## Worked example: bulk modulus and Debye temperature of crystals that contain silver

Using UPET at the PET-OMat-S level, we computed the bulk modulus and Debye temperature of 12 crystals that contain silver. The table collects these results.

| crystal | structure | bulk modulus (GPa) | elastic Debye temperature (K) |
|---|---|---|---|
| SrAg2BiP | I4mm | 48 | 173 |
| NiCu4AgBi2 | Pm | 91 | 205 |
| Al2NiCu2Ag3 | Amm2 | 117 | 257 |
| Al3FeNi3Ag | P4mm | 149 | 429 |
| NiAg | P4/mmm | 132 | 298 |
| Ga4Ag2As2Se3S | C2 | 54 | 243 |
| Al5Cu4Ag | C2/m | 101 | 414 |
| GaAgHg2Te4 | I-42m | 35 | 153 |
| Al2AgSn2Sb | P-6m2 | 53 | 124 |
| AgPd3Sn | R3m | 100 | 143 |
| Ga2AgAsS2 | I-4m2 | 59 | 276 |
| Al2CuAg | R3m | 101 | 363 |

No crystal in the table exceeds Al3FeNi3Ag in Debye temperature (429 K), and none falls below Al2AgSn2Sb (124 K). Compare the bulk modulus with the Debye temperature: where one is higher, the other is usually higher too.

AgPd3Sn and Ga4Ag2As2Se3S go against this. The bulk modulus is higher for AgPd3Sn (100 GPa) than for Ga4Ag2As2Se3S (54 GPa), whereas the Debye temperature of AgPd3Sn, 143 K, is lower than that of Ga4Ag2As2Se3S, 243 K. AgPd3Sn (100 GPa) and Al2CuAg (101 GPa) are close in bulk modulus, yet they stand well apart in Debye temperature, at 143 K and 363 K.

Not all of these crystals need be possible to make. The calculations do not settle that question, and some entries exist only on paper.